A table of volumes per atom for crystals of space group Pmmm

We calculated the volumes per atom of 13 crystals of space group Pmmm with r2SCAN, using VASP 6.6.1, and collected the results in the table below. The mean atomic mass is set by the formula alone, not by the calculations.

```
crystal      volume per atom (Å³)  mean atomic mass (u)
Cd2Pb2Te3Se                30.188                 137.6
CoCuAuSn                   14.830                 109.5
NbAlCoPt                   14.309                  93.5
CoCuAgSn                   14.793                  87.3
TaCuBr2F                   22.492                  84.7
Nb12Al3In                  17.697                  81.9
TaVSi2                     14.233                  72.0
Ti2TaNbSi4                 15.094                  60.2
HfTiW2O8                   11.433                  60.2
Sc2AlIn3N6                 11.633                  45.4
YSc2GaN4                   11.821                  38.1
ZnSnB4                     10.642                  37.9
Ti2NbVN4                    9.644                  37.0
```

- There is a clear tendency here. Where the mean atomic mass is higher, the volume per atom is usually larger too.
- Compare CoCuAuSn and TaCuBr2F. The mean atomic mass is 109.5 u for CoCuAuSn and 84.7 u for TaCuBr2F, so CoCuAuSn has the higher mean atomic mass. Still, its volume per atom of 14.830 Å³ is smaller than the 22.492 Å³ of TaCuBr2F.
- NbAlCoPt and Nb12Al3In are another exception. NbAlCoPt has the higher mean atomic mass (93.5 u against 81.9 u), yet its volume per atom is smaller than that of Nb12Al3In: 14.309 Å³ against 17.697 Å³.
- Cd2Pb2Te3Se has the largest volume per atom in the table, at 30.188 Å³. Ti2NbVN4 has the smallest volume per atom, at 9.644 Å³.
- The mean volume per atom is 11.033 Å³ among the 3 crystals that contain nitrogen and 16.571 Å³ among the others.